Calculated values of defect formation energy, density of states near the Fermi level and maximum shift of a host atom are given for 7 point defects in crystals that contain indium. All calculations were carried out in VASP 6.6.1 at the PBEsol level.

\begin{tabular}{lrrrrr}
\hline
crystal & crystal structure & defect & defect formation energy (eV) & DOS within 0.4 eV of the Fermi level (states/eV per atom) & max. shift of a host atom (Å) \\
\hline
InAg3 & Cmmm & Ag-on-In antisite, +0.5\% biaxial strain in the (110) plane, cell of 32 atoms & 0.17 & 0.29 & 0.03 \\
MnInNi2 & Heusler & Mn vacancy, cell of 31 atoms & 1.47 & 0.69 & 0.05 \\
GaIn3Sb4 & R3m & In-on-Sb antisite (site 4 of 4), cell of 32 atoms & 1.20 & 0.17 & 0.05 \\
ScTaInC & P-6m2 & Sc vacancy, cell of 31 atoms & 4.54 & 0.44 & 0.09 \\
MnInO3 & P6\_3/mmc & Mn vacancy, cell of 29 atoms & 2.99 & 0.12 & 0.40 \\
InBP2 & R3m & P vacancy (4-fold site), cell of 27 atoms & -0.46 & 0.14 & 0.42 \\
GaInAsN & P3m1 & Ga vacancy, cell of 35 atoms & 2.51 & 0.16 & 0.45 \\
\hline
\end{tabular}

The highest defect formation energy in the table is found for the Sc vacancy in ScTaInC (4.54 eV), the lowest for the P vacancy in InBP2 (-0.46 eV). No clear relation between the maximum shift of a host atom and the defect formation energy is seen in this table.

Only neutral defects are included, and their energies are taken relative to the pure elements with which atoms are exchanged.